**Results for crystals that contain nitrogen, minimum direct gaps**

Calculated minimum direct gaps are given for 11 crystals that contain nitrogen. The calculations were done with SCAN in VASP 6.6.1. Relaxation of the structures was done beforehand, with PBE. The mean atomic mass is not a result of the calculations. It follows from the formula.

| crystal | structure | minimum direct gap (eV) | mean atomic mass (u) |
|---|---|---|---|
| ScIn3N4 | Pm-3m | 0.8 | 55.68 |
| YN | rock salt | 1.0 | 51.46 |
| KAuC2N2 | R-3 | 3.1 | 48.02 |
| ScInN2 | P4/mmm | 1.0 | 46.95 |
| Sc4GaIn2N7 | Imm2 | 1.6 | 41.23 |
| Ge3N4 | P6_3/m | 2.3 | 39.13 |
| Al2GaInN4 | Pmm2 | 1.5 | 36.82 |
| Si2GeN4 | Cc | 3.7 | 26.40 |
| Al2GaBN4 | Cm | 3.3 | 23.82 |
| Sc3AlB2N6 | Cm | 2.0 | 22.29 |
| AlGaN2O8 | C2 | 4.8 | 21.06 |

Of all entries, the minimum direct gap of AlGaN2O8 is largest (4.8 eV). That of ScIn3N4 is smallest (0.8 eV). In most cases, a larger minimum direct gap goes with a lower mean atomic mass. Exceptions may occur. One exception is KAuC2N2 compared with Al2GaInN4: KAuC2N2 has the larger minimum direct gap of the two (3.1 eV against 1.5 eV), yet its mean atomic mass is higher (48.02 u against 36.82 u). A further exception is given by Si2GeN4 and Sc3AlB2N6. The minimum direct gap of Si2GeN4 is larger, 3.7 eV compared with 2.0 eV. Its mean atomic mass, however, is higher: 26.40 u for Si2GeN4, 22.29 u for Sc3AlB2N6. A mean minimum direct gap of 1.2 eV is obtained for the 4 crystals that contain indium. The remaining crystals give 2.9 eV.

The calculations leave open whether all of these crystals can be made. Some are known only on paper.